## Calculated values of elastic constant C13 and shear modulus, crystals of space group I-4m2

The following 13 crystals of space group I-4m2 were calculated with PET-OMAD-S in UPET. The table gives their elastic constant C13 and shear modulus.

\begin{tabular}{lrr}
\hline
crystal & C13 (GPa) & shear modulus (GPa) \\
\hline
B7PN6 & 184 & 309 \\
ZrTa3Si4C8 & 148 & 64 \\
Hf4CN & 90 & 89 \\
Si5Ge & 61 & 49 \\
Zn4CdS5 & 61 & 29 \\
Be5SeS4 & 60 & 60 \\
Ga5AsP4 & 55 & 44 \\
Al2GaAs2P & 54 & 38 \\
ZnHg2SeS2 & 53 & 17 \\
Si4Ge5Pb & 51 & 24 \\
Ga5SbAs2P2 & 48 & 37 \\
Ga3BiP2 & 47 & 30 \\
GaIn4As5 & 43 & 26 \\
\hline
\end{tabular}

Of the crystals in the table, B7PN6 has the highest elastic constant C13, at 184 GPa, and GaIn4As5 has the lowest elastic constant C13, at 43 GPa. There is a positive tendency: where the shear modulus is higher, the elastic constant C13 is usually higher.

One exception is Al2GaAs2P compared with Zn4CdS5. Its shear modulus of 38 GPa exceeds the 29 GPa of Zn4CdS5, while its elastic constant C13 of 54 GPa is lower than the 61 GPa of Zn4CdS5. A further case concerns Ga3BiP2 and ZnHg2SeS2. Here Ga3BiP2 has the higher shear modulus, 30 GPa against 17 GPa for ZnHg2SeS2, and its elastic constant C13 (47 GPa) is still lower than that of ZnHg2SeS2 (53 GPa). A mean elastic constant C13 of 49 GPa is found for the 5 crystals that contain gallium. The other crystals average 88 GPa.